Mean nearest-neighbour distance and density across a set of crystals of space group Imm2

For this exercise we calculated the mean nearest-neighbour distance and density of 11 crystals of space group Imm2 with GFN1-xTB, using tblite, and collected the results in the table. Mind that the mean atomic mass was not calculated in the same sense as the other columns: it is fixed by the chemical formula.

| crystal | mean nearest-neighbour distance (Å) | mean atomic mass (u) | density (g/cm³) |
|---|---|---|---|
| GeC3 | 1.635 | 27.17 | 5.1 |
| HfSi4C5 | 1.941 | 35.09 | 4.8 |
| Al2Ga3As2P3 | 2.414 | 50.59 | 3.8 |
| AlGa2InAsP3 | 2.424 | 56.14 | 4.0 |
| Ga5SbP4 | 2.452 | 59.43 | 4.2 |
| Si9Sn5 | 2.510 | 60.45 | 3.9 |
| Si4Ge3Sn3 | 2.495 | 68.64 | 4.5 |
| VW3S8 | 2.384 | 71.58 | 7.2 |
| ZrW3Se2S6 | 2.453 | 82.75 | 7.5 |
| NbMo3Se8 | 2.559 | 84.38 | 7.3 |
| Ag2IBr | 2.953 | 105.64 | 6.5 |

Compare the mean atomic mass with the mean nearest-neighbour distance: where one is higher, the other is usually larger too. The tendency does not hold for VW3S8 and Ga5SbP4. The mean atomic mass of VW3S8 is higher, 71.58 u against 59.43 u, but its mean nearest-neighbour distance, 2.384 Å, is smaller than that of Ga5SbP4, 2.452 Å. Of the crystals in the table, Ag2IBr has the largest mean nearest-neighbour distance, 2.953 Å, and GeC3 has the smallest, 1.635 Å.